# Substitution energy, change in volume per atom and distance to the site's neighbours of point defects in crystals that contain aluminium: calculated values

Listed below are 13 point defects in crystals that contain aluminium with their substitution energy, change in volume per atom and distance to the site's neighbours. These are calculated values, obtained with SevenNet-0 in SevenNet.

| crystal | crystal structure | defect | substitution energy (eV) | change in volume (%) | mean distance to neighbours (Å) |
|---|---|---|---|---|---|
| Al4PN3 | Pm | O-doped, cell of 32 atoms | -1.85 | 0.5 | 1.9848 |
| AlN | wurtzite | Si-doped, cell of 36 atoms | 7.43 | 5.0 | 2.2986 |
| Al3Ga | Cmmm | Ge-doped, cell of 32 atoms | 0.27 | 0.6 | 2.9004 |
| Mg6AlSn | P-6m2 | Ag-doped, cell of 24 atoms | -0.23 | -1.3 | 3.0884 |
| AlNi6Cu | P4/mmm | Zn-doped, cell of 32 atoms | -0.59 | 0.5 | 2.5189 |
| Al | hcp | Mg-doped, cell of 48 atoms | 0.11 | 0.7 | 2.9050 |
| Al2Se3 | R3 | P-doped, cell of 40 atoms | 0.71 | -0.8 | 2.4404 |
| La2Al7Cu | P4mm | Ag-doped, cell of 40 atoms | 0.27 | 0.9 | 2.5932 |
| Sr2AlGa3Au4 | C222 | Ag-doped, cell of 30 atoms | 0.90 | 0.4 | 2.6977 |
| Zr5Al2C3 | R-3m | B-doped, cell of 30 atoms | 0.94 | 0.9 | 2.3702 |
| AlGa2In2P5 | R3m | Pb-doped, cell of 30 atoms | 1.15 | 1.5 | 2.6497 |
| Sc2Al | P6_3/mmc | Ga-doped, cell of 36 atoms | -0.47 | 0.2 | 3.0848 |
| Al10WMo | P312 | Hg-doped, cell of 36 atoms | 1.08 | 0.9 | 2.8690 |

There is a general tendency for the substitution energy to be higher where the change in volume per atom is larger. For Mg-doped Al and Ag-doped Sr2AlGa3Au4 the tendency is reversed. The change in volume per atom is 0.7 % for Mg-doped Al and 0.4 % for Ag-doped Sr2AlGa3Au4, while the substitution energy is 0.11 eV and 0.90 eV, so that the substitution energy of Mg-doped Al is lower despite its larger change in volume per atom. Comparing O-doped Al4PN3 with P-doped Al2Se3 gives a further counterexample: the change in volume per atom is 0.5 % for O-doped Al4PN3 and -0.8 % for P-doped Al2Se3, whereas the substitution energy is -1.85 eV for O-doped Al4PN3 and 0.71 eV for P-doped Al2Se3, so the substitution energy of O-doped Al4PN3 is lower despite its larger change in volume per atom. Of the crystals in the table, Si-doped AlN has the highest substitution energy, at 7.43 eV, and O-doped Al4PN3 has the lowest substitution energy, at -1.85 eV.

The defects are neutral, and their energies refer to atoms exchanged with the pure elements.